Table of elastic constant C44, elastic constant C33 and density for crystals of two elements

The table below lists the elastic constant C44, elastic constant C33 and density of 9 crystals of two elements. All values were calculated with WC in SIESTA 5.4.2.

| crystal | structure | C44 (GPa) | C33 (GPa) | density (g/cm³) |
|---|---|---|---|---|
| VN | WC type | 287.96 | 943.70 | 6.37 |
| LiPd | WC type | 22.25 | 138.67 | 6.95 |
| MgCu2 | P6/mmm | 30.75 | 122.59 | 6.02 |
| HfO2 | rutile | 104.97 | 485.13 | 9.39 |
| In2S3 | R-3c | 18.66 | 105.30 | 4.83 |
| AuSn | NiAs type | 30.23 | 148.12 | 11.39 |
| NaGe2 | CdI2 type | 9.24 | 34.43 | 3.92 |
| MoSi2 | P6_222 | 144.04 | 430.57 | 6.29 |
| LuMg2 | P6_3/mmc | 22.53 | 88.00 | 5.04 |

The elastic constant C44 ranges from 9.24 GPa for NaGe2 to 287.96 GPa for VN. Where the elastic constant C44 is higher, the elastic constant C33 is usually higher too. The tendency does not hold for MgCu2 and LiPd. Although the elastic constant C44 is higher for MgCu2, at 30.75 GPa compared with 22.25 GPa, its elastic constant C33 of 122.59 GPa is lower than the 138.67 GPa of LiPd.